# Computed volume per atom and density of crystals that contain niobium

Listed below are the volume per atom and density of 8 crystals that contain niobium. The values were calculated with the chgnet package at the CHGNet 0.3.0 level. The mean atomic mass column is determined by the formula of each crystal, not by the calculations.

| crystal | structure | mean atomic mass (u) | volume per atom (Å³) | density (g/cm³) |
|---|---|---|---|---|
| NbBi2O6 | Pbca | 67.43 | 14.50 | 7.72 |
| Nb2Se5 | I4/mmm | 82.95 | 41.43 | 3.33 |
| SrNbO3 | cubic perovskite | 45.70 | 13.66 | 5.56 |
| Ti3NbO8 | C222 | 30.37 | 12.20 | 4.13 |
| NbCd | Pmma | 102.66 | 19.31 | 8.83 |
| HfTi2NbO8 | Cmmm | 41.26 | 11.62 | 5.89 |
| NbO2 | C2/m | 41.63 | 13.98 | 4.95 |
| Ba2ScNbO6 | Pmm2 | 50.85 | 14.61 | 5.78 |

Among the crystals listed, Nb2Se5 exhibits the largest volume per atom, at 41.43 Å³, while HfTi2NbO8 exhibits the smallest, at 11.62 Å³. Crystals with a higher mean atomic mass tend to show a larger volume per atom as well. This tendency is not followed by NbBi2O6 and Ba2ScNbO6. Although the mean atomic mass of NbBi2O6 is higher (67.43 u against 50.85 u), its volume per atom of 14.50 Å³ is smaller than the 14.61 Å³ of Ba2ScNbO6.